The table lists shear modulus, elastic constant C12 and transverse speed of sound for 13 crystals of space group P3m1. All values were calculated with PBEsol in VASP.

```
crystal     shear modulus (GPa)  C12 (GPa)  transverse speed of sound (km/s)
InBSb2                    21.56         37                               1.9
ZnHg2Se3                  16.99         41                               1.5
AlTlAsP                   29.14         45                               2.3
NbWC                     159.75        137                               3.6
AlGa2As3                  41.91         43                               3.0
ZnSnN2                    60.15        113                               3.0
LaYTe3                    10.04         43                               1.3
Be3Cd3Se5S                23.41         41                               2.2
TiMoGe                    24.31        124                               1.8
ZnHgSe2                   18.91         44                               1.7
InBP2                     42.89         53                               3.1
ZrTa3Al2C2               122.98        107                               3.5
Zn6TeS5                   31.58         55                               2.6
```

Elastic constant C12 spans from 37 GPa for InBSb2 to 137 GPa for NbWC. So NbWC has the highest elastic constant C12 and InBSb2 the lowest elastic constant C12. Crystals with a higher shear modulus mostly have a higher elastic constant C12 as well. The trend is not strict. InBP2 goes against this. Its shear modulus is higher than that of TiMoGe, 42.89 GPa against 24.31 GPa. Yet its elastic constant C12 is lower: 53 GPa against 124 GPa. A mean elastic constant C12 of 42 GPa holds for the 3 crystals that contain selenium. The remaining crystals average 76 GPa.